Change in volume per atom and distance to the site's neighbours across lanthanum-doped crystals

The table lists 7 lanthanum-doped crystals with their change in volume per atom and distance to the site's neighbours. I calculated all values with PBEsol in the unnamed code.

| crystal | crystal structure | defect | change in volume (%) | mean distance to neighbours (Å) |
|---|---|---|---|---|
| MoN | P6_3/mmc | La-doped, cell of 32 atoms | 3.8 | 2.3838 |
| TiN | rock salt | La-doped, cell of 54 atoms | 3.3 | 2.3223 |
| NbN | WC type | La-doped, cell of 36 atoms | 2.9 | 2.3945 |
| SrCaO4 | C2 | La-doped, cell of 54 atoms | 1.5 | 2.4602 |
| W | bcc | La-doped, cell of 32 atoms | 1.5 | 2.7768 |
| Nb | bcc | La-doped, cell of 32 atoms | 1.3 | 2.9137 |
| BaB6 | Pm-3m | La-doped, cell of 56 atoms | -1.1 | 3.0931 |

The distance to the site's neighbours is largest for La-doped BaB6 and smallest for La-doped TiN, at 3.0931 Å and 2.3223 Å respectively. I see a tendency for a larger change in volume per atom to go with a smaller distance to the site's neighbours. It is not without exceptions.

I note an exception in La-doped MoN and La-doped TiN. The change in volume per atom is 3.8 % for La-doped MoN and 3.3 % for La-doped TiN, and the distance to the site's neighbours is 2.3838 Å and 2.3223 Å, so the distance to the site's neighbours of La-doped MoN is larger. The 3 crystals that contain nitrogen have a mean distance to the site's neighbours of 2.3669 Å. The others average 2.8110 Å.